Table of Drude plasma energy, c-axis product of resistivity and mean free path, electron mean free path at 300 K and volume per atom for crystals that contain palladium

Using the unnamed code with PBEsol, the Drude plasma energy, c-axis product of resistivity and mean free path, electron mean free path at 300 K and volume per atom were calculated for 7 crystals that contain palladium. The table shows the results.

| crystal | structure | Drude plasma energy (eV) | c-axis product of resistivity and mean free path (×10⁻¹⁶ Ω m²) | electron mean free path at 300 K (nm) | volume per atom (Å³) |
|---|---|---|---|---|---|
| MgPd3 | I4/mmm | 3.66 | 22.010 | 17.2 | 15.0 |
| AuPd3 | I4/mmm | 5.32 | 7.691 | 12.3 | 15.1 |
| InAu2Pd | P4/mmm | 6.52 | 9.944 | 8.5 | 17.0 |
| InPd2Sb | P-6m2 | 6.52 | 18.783 | 7.6 | 19.8 |
| AuPdSn2 | P-3m1 | 6.89 | 12.724 | 9.6 | 20.9 |
| Y3Zn2Pd | P4/mmm | 3.61 | 26.308 | 4.0 | 21.4 |
| PdTeSe | P3m1 | 5.32 | 16.190 | 7.2 | 21.4 |

In most cases, a crystal with a larger volume per atom has a shorter electron mean free path at 300 K. The tendency does not hold for AuPdSn2 and InAu2Pd: AuPdSn2 has the larger volume per atom, 20.9 Å³ against 17.0 Å³, but a longer electron mean free path at 300 K, 9.6 nm against 8.5 nm.